Calculated band gap, ionisation energy and electron affinity for films with (0001) faces

Below are band gap, ionisation energy and electron affinity of 8 films with (0001) faces. None of the values is measured. They were computed in GPAW with HSE06@PBE. Before these calculations, each structure was relaxed with PBE.

<table>
<tr><th>crystal</th><th>crystal structure</th><th>film</th><th>band gap (eV)</th><th>ionisation energy (eV)</th><th>electron affinity (eV)</th></tr>
<tr><td>MgSiO3(0001)</td><td>R-3</td><td>18.3 Å</td><td>5.6</td><td>6.513</td><td>0.9</td></tr>
<tr><td>Y2O3(0001)</td><td>R-3c</td><td>5.1 Å</td><td>3.5</td><td>4.563</td><td>1.1</td></tr>
<tr><td>K3P(0001)</td><td>P6_3/mmc</td><td>5.1 Å</td><td>0.8</td><td>2.487</td><td>1.7</td></tr>
<tr><td>AlN(0001)</td><td>P6_3/mmc</td><td>8.4 Å</td><td>4.5</td><td>6.285</td><td>1.8</td></tr>
<tr><td>Al5In2N7(0001)</td><td>–</td><td>15 Å, In at the surface</td><td>1.1</td><td>3.333</td><td>2.3</td></tr>
<tr><td>SiO2(0001)</td><td>P3_221</td><td>9.2 Å</td><td>5.5</td><td>9.766</td><td>4.3</td></tr>
<tr><td>Ge15Sb2N18(0001)</td><td>–</td><td>8 Å, Sb at the surface</td><td>1.4</td><td>5.711</td><td>4.3</td></tr>
<tr><td>In2S3(0001)</td><td>R-3c</td><td>8.9 Å</td><td>2.6</td><td>7.483</td><td>4.8</td></tr>
</table>

- For band gap, MgSiO3(0001) leads with 5.6 eV. K3P(0001) comes last with 0.8 eV.
- The trend is positive. A higher ionisation energy usually comes with a larger band gap.
- Not every pair fits. For In2S3(0001), the ionisation energy is 7.483 eV, higher than the 6.285 eV of AlN(0001). Its band gap of 2.6 eV is smaller than the 4.5 eV of AlN(0001).
- Split the table by whether the crystals contain oxygen. The 3 that do average 4.9 eV in band gap. The rest average 2.1 eV.